## The volume per atom, bulk modulus and Young's modulus of crystals of space group P4/mmm that contain selenium compared

Here we look at 11 crystals of space group P4/mmm that contain selenium. Their volume per atom, bulk modulus and Young's modulus, given in the table, come from calculations with PBEsol carried out in SIESTA. The mean atomic mass is fixed by the formula, so it is not among the calculated results.

| crystal | volume per atom (Å³) | bulk modulus (GPa) | mean atomic mass (u) | Young's modulus (GPa) |
|---|---|---|---|---|
| Zn2SeS | 17.3 | 95.86 | 60.4 | 134.2 |
| MgZnSe2 | 19.8 | 71.51 | 61.9 | 110.5 |
| Ge2SeS | 21.0 | 64.87 | 64.1 | 112.0 |
| CaCuSe2 | 22.6 | 53.85 | 65.4 | 45.2 |
| MgSnSe2 | 24.2 | 58.80 | 75.2 | 83.6 |
| CaSnSe2 | 26.3 | 54.91 | 79.2 | 75.5 |
| Cd2SeS | 21.1 | 78.81 | 84.0 | 93.9 |
| GaInSe2 | 23.2 | 61.65 | 85.6 | 59.4 |
| Sn2SeS | 25.7 | 58.77 | 87.1 | 81.1 |
| Ge2TeSe | 24.5 | 51.42 | 88.0 | 91.0 |
| Pb2SeS | 27.6 | 55.51 | 131.4 | 78.0 |

As a rule, though not without exceptions, a higher Young's modulus goes together with a higher bulk modulus in this table. A case that runs against it is Ge2TeSe, whose Young's modulus of 91.0 GPa exceeds the 59.4 GPa of GaInSe2, while its bulk modulus of 51.42 GPa is lower than the value for GaInSe2, 61.65 GPa. Consider Ge2SeS 112.0 GPa, Sn2SeS 81.1 GPa, Pb2SeS 78.0 GPa. Here one element moves down its group while the rest stays the same, and the Young's modulus drops with every step. Among the crystals, 5 contain sulfur. Their mean Young's modulus is 99.8 GPa, against 77.5 GPa for the others. The Young's modulus is highest for Zn2SeS, at 134.2 GPa, and lowest for CaCuSe2, at 45.2 GPa.